### Crystals of space group Fm-3m: net spin moment per atom and degree of spin polarisation near the Fermi level

Using GPAW at the LDA level, we calculated the net spin moment per atom and degree of spin polarisation near the Fermi level of 8 crystals of space group Fm-3m. The values are listed below. The geometries come from an earlier relaxation with PBEsol. No calculation was needed for the mean atomic mass, which is obtained from the formula.

\begin{tabular}{lrrr}
\hline
crystal & mean atomic mass (u) & net moment per atom (μB) & degree of spin polarisation (\%) \\
\hline
CaRu2GeO6 & 41 & 0.22 & 15.97 \\
La2TiCoO6 & 48 & 0.10 & 96.64 \\
FeNi6Pt & 75 & 0.85 & 66.08 \\
Sr2CrFeSe6 & 76 & 0.58 & 13.62 \\
Sr2FeMoSe6 & 80 & 0.40 & 1.14 \\
AlRu3 & 83 & 0.18 & 5.91 \\
Sr2FeWSe6 & 89 & 0.36 & 9.77 \\
GaRu3 & 93 & 0.25 & 2.18 \\
\hline
\end{tabular}

At the top of the range for degree of spin polarisation near the Fermi level is La2TiCoO6, with 96.64 %. At the bottom is Sr2FeMoSe6, with 1.14 %. Crystals with a higher degree of spin polarisation near the Fermi level tend to have a lower mean atomic mass, although the trend is not perfect. The trend does not hold everywhere. Compare Sr2FeWSe6 and Sr2FeMoSe6, with a degree of spin polarisation near the Fermi level of 9.77 % and 1.14 % respectively. Although Sr2FeWSe6 has the higher degree of spin polarisation near the Fermi level, its mean atomic mass of 89 u is higher than the 80 u found for Sr2FeMoSe6.